Computed densities across crystals that contain copper

For 14 crystals that contain copper we calculated the densities with r2SCAN in GPAW 26.7.0, and the results are in the table below. The mean atomic mass is not a calculated result. It follows directly from the formula. Calculations like these don't tell us whether all of these crystals can actually be made, and some of them exist only on paper.

| crystal | structure | mean atomic mass (u) | density (g/cm³) |
|---|---|---|---|
| Al2Cu | antifluorite | 39.2 | 4.123 |
| MgCdCu2O4 | P4mm | 41.0 | 5.126 |
| AlCu | P-1 | 45.3 | 5.455 |
| CdCu2SiSeO3 | Cm | 49.3 | 5.843 |
| AlCu3 | Fm-3m | 54.4 | 7.440 |
| Cu3SbS4 | I-42m | 55.1 | 4.700 |
| CuInS2 | P3m1 | 60.6 | 4.715 |
| NiCu3 | Cmmm | 62.3 | 9.174 |
| TiNbCu4 | Amm2 | 65.8 | 8.078 |
| SrCu2Ge2 | I4/mmm | 72.0 | 6.459 |
| AlCu6Ir | R-3m | 75.1 | 10.134 |
| ScCuTe2 | P3m1 | 90.9 | 5.817 |
| Cu3Ir | Cmmm | 95.7 | 12.542 |
| In2CuAgAu | P3m1 | 119.6 | 10.142 |

On the whole, the density and the mean atomic mass go up together: a higher density tends to come with a higher mean atomic mass. The trend breaks for NiCu3 and ScCuTe2. NiCu3 has a density of 9.174 g/cm³ and ScCuTe2 one of 5.817 g/cm³, yet the mean atomic mass is 62.3 u for NiCu3 and 90.9 u for ScCuTe2, so lower for NiCu3.

Why is ScCuTe2 less dense than NiCu3 when its atoms are heavier? They take up more room, at 26.0 Å³ per atom against 11.3 Å³, and that more than offsets the extra mass. Of all crystals in the table, Cu3Ir has the highest density (12.542 g/cm³) and Al2Cu the lowest density (4.123 g/cm³).